**Computed shear modulus, elastic constant C11 and longitudinal speed of sound of crystals that contain tantalum**

The following table collects the calculated shear modulus, elastic constant C11 and longitudinal speed of sound of 12 crystals that contain tantalum. The calculations were carried out in MACE at the MACE-MPA-0 level.

| crystal | structure | shear modulus (GPa) | C11 (GPa) | longitudinal speed of sound (km/s) |
|---|---|---|---|---|
| TiTaB2 | P4/mmm | 145 | 421.68 | 7.0 |
| TaAlO4 | I-4m2 | 72 | 354.85 | 6.5 |
| Ta2NbVC2N2 | P3m1 | 95 | 483.15 | 6.2 |
| Sr2TaInO6 | P4/mmm | 74 | 296.32 | 6.1 |
| TiTaNb2Co8 | R3m | 72 | 321.34 | 5.7 |
| Ba2TaGaO6 | Fm-3m | 78 | 214.68 | 5.7 |
| BaSrTa2O6 | P4/mmm | 71 | 321.55 | 5.7 |
| TaWSi2Ge2 | P4mm | 122 | 298.23 | 5.7 |
| Ta4WMo5 | P4/mmm | 94 | 501.34 | 5.5 |
| TaSnC2 | P-4m2 | 36 | 188.96 | 4.3 |
| Li16Ta2As8O | R-3 | 23 | 70.04 | 4.3 |
| SrTaNiAs2 | I-4m2 | 24 | 112.85 | 3.7 |

With respect to the shear modulus, the extremes are TiTaB2 at 145 GPa and Li16Ta2As8O at 23 GPa. The shear modulus and the elastic constant C11 tend to rise together across the table. A counterexample is provided by Ba2TaGaO6 and BaSrTa2O6. The shear modulus is 78 GPa for Ba2TaGaO6 and 71 GPa for BaSrTa2O6, so that of Ba2TaGaO6 is higher. The elastic constant C11 is 214.68 GPa for Ba2TaGaO6 and 321.55 GPa for BaSrTa2O6, so that of Ba2TaGaO6 is lower.

Whether each of these crystals can be synthesized is not decided by such calculations, and some are known only as computed structures.